Transverse speed of sound, shear modulus and density of crystals that contain silver

We calculated the transverse speed of sound, shear modulus and density of 11 crystals that contain silver with SevenNet-0, using SevenNet 0.13.0. The results are summarized in the table.

\begin{tabular}{lrrr}
\hline
crystal & transverse speed of sound (km/s) & shear modulus (GPa) & density (g/cm³) \\
\hline
NaAgS (Pnma) & 1.7 & 10 & 3.80 \\
ScAgF4 (R-3m) & 1.7 & 13 & 4.62 \\
ZnAg2GeSe2S2 (Fmm2) & 1.6 & 13 & 4.99 \\
YTi2AgO6 (Pmn2\_1) & 3.0 & 49 & 5.58 \\
Li2AgAuO2 (Fmmm) & 1.6 & 19 & 7.01 \\
Al4AgRhRu2 (R-3m) & 2.3 & 42 & 7.69 \\
CuAg (WC type) & 1.6 & 24 & 9.34 \\
CuAg6Pd5Sn4 (Fmm2) & 1.2 & 16 & 10.14 \\
In2CuAg4Au (Pmm2) & 1.1 & 12 & 10.48 \\
TaCo2Ag (P4/mmm) & 1.9 & 42 & 12.17 \\
AgPtMo2 (Pmm2) & 1.7 & 37 & 12.98 \\
\hline
\end{tabular}

The transverse speed of sound ranges from 1.1 km/s for In2CuAg4Au to 3.0 km/s for YTi2AgO6. Crystals with a higher transverse speed of sound tend to have a higher shear modulus as well. One exception is NaAgS. Its transverse speed of sound of 1.7 km/s is higher than the 1.2 km/s of CuAg6Pd5Sn4, but its shear modulus, 10 GPa, is lower than that of CuAg6Pd5Sn4, 16 GPa.